Poisson's ratio, minimum optical phonon frequency, elastic constant C33 and longitudinal speed of sound of crystals of space group P3m1

This table gives Poisson's ratio, minimum optical phonon frequency, elastic constant C33 and longitudinal speed of sound for 12 crystals of space group P3m1. They were computed in LAMMPS at the EAM level.

<table>
<tr><th>crystal</th><th>Poisson's ratio</th><th>min. optical phonon at Γ (cm⁻¹)</th><th>C33 (GPa)</th><th>longitudinal speed of sound (km/s)</th></tr>
<tr><td>Co3Ni2Pd</td><td>0.34</td><td>59</td><td>308.4</td><td>5.26</td></tr>
<tr><td>Fe2Co5Ni3</td><td>0.34</td><td>39</td><td>301.6</td><td>5.32</td></tr>
<tr><td>Fe2Co5Pd3</td><td>0.36</td><td>35</td><td>284.9</td><td>5.01</td></tr>
<tr><td>Co3Ni2Pd5</td><td>0.36</td><td>31</td><td>254.5</td><td>4.81</td></tr>
<tr><td>AlCuAg</td><td>0.36</td><td>78</td><td>192.5</td><td>4.87</td></tr>
<tr><td>Co5Ni2Pt3</td><td>0.36</td><td>34</td><td>293.5</td><td>4.48</td></tr>
<tr><td>Fe2CoNi</td><td>0.36</td><td>76</td><td>261.4</td><td>4.81</td></tr>
<tr><td>Co3CuAg2</td><td>0.36</td><td>23</td><td>221.4</td><td>4.57</td></tr>
<tr><td>CoCuPt</td><td>0.37</td><td>75</td><td>258.4</td><td>4.09</td></tr>
<tr><td>Fe2Co5Pt3</td><td>0.37</td><td>34</td><td>302.0</td><td>4.48</td></tr>
<tr><td>CoNiPt2</td><td>0.37</td><td>61</td><td>298.9</td><td>4.29</td></tr>
<tr><td>Co3NiPt</td><td>0.42</td><td>109</td><td>310.7</td><td>4.47</td></tr>
</table>

The elastic constant C33 is highest for Co3NiPt (310.7 GPa) and lowest for AlCuAg (192.5 GPa). Within this table, the minimum optical phonon frequency does not follow the elastic constant C33 in any clear way. At nearly equal elastic constant C33, 254.5 GPa for Co3Ni2Pd5 and 258.4 GPa for CoCuPt, the two crystals differ clearly in minimum optical phonon frequency, with 31 cm⁻¹ and 75 cm⁻¹. The series Fe2Co5Ni3 301.6 GPa, Fe2Co5Pd3 284.9 GPa, Fe2Co5Pt3 302.0 GPa shows no consistent rise or fall in the elastic constant C33 down the group.